## Density and minimum direct gap across crystals of three elements

The table holds calculated density and minimum direct gap for 10 crystals of three elements. All runs used PBE+D3(BJ)-ATM in the unnamed plane-wave code.

| crystal | density (g/cm³) | minimum direct gap (eV) |
|---|---|---|
| W2Te3Se (P3m1) | 9.8 | 0.94 |
| MgZnO2 (P-4m2) | 4.2 | 1.97 |
| ZrSnO3 (R3m) | 5.8 | 2.77 |
| Sc3InN4 (P-6m2) | 4.6 | 1.31 |
| NaLiSe2 (P3m1) | 3.6 | 0.34 |
| ScInN2 (P4/mmm) | 6.5 | 0.87 |
| NaNbO3 (R3c) | 4.5 | 2.88 |
| LiScS2 (R-3m) | 2.8 | 2.42 |
| NaNbO3 (R-3) | 4.2 | 4.12 |
| In2SeS (P-3m1) | 5.0 | 0.55 |

There is no evident trend connecting the density with the minimum direct gap in these data.